### Table of density of states near the Fermi level and work function for films that contain silicon

For 9 films that contain silicon, the table gives density of states near the Fermi level and work function as calculated with AM05 in SIESTA 5.4.2. All structures had first been relaxed, using PBEsol.

```
crystal         crystal structure    film  DOS within 0.2 eV of the Fermi level (states/eV per atom)  work function (eV)
Ta2WSi6(001)                 C222  19.6 Å                                                       0.49                3.90
NiPtSi2(010)               Pmc2_1  17.3 Å                                                       0.42                4.50
Si3Ge2C(11-20)               P3m1   7.3 Å                                                       0.23                4.51
TiVSi4(110)                  F222   4.0 Å                                                       0.67                3.73
TiSi2(001)                   Fddd  12.7 Å                                                       0.56                3.42
Si2Ge3Pb(010)                Imm2   6.1 Å                                                       0.28                4.61
NiPdSi2(100)               Pmn2_1   8.5 Å                                                       0.41                4.58
Zr2Si(101)                 I4/mcm  10.3 Å                                                       0.76                2.86
BaPtSi3(100)                 I4mm   6.6 Å                                                       0.50                3.34
```

A larger work function tends to go with a lower density of states near the Fermi level. Compare TiVSi4(110) with BaPtSi3(100): work function 3.73 eV against 3.34 eV, density of states near the Fermi level 0.67 states/eV per atom against 0.50 states/eV per atom. The work function of TiVSi4(110) is larger, and still its density of states near the Fermi level is higher. The work function ranges from 2.86 eV for Zr2Si(101) to 4.61 eV for Si2Ge3Pb(010).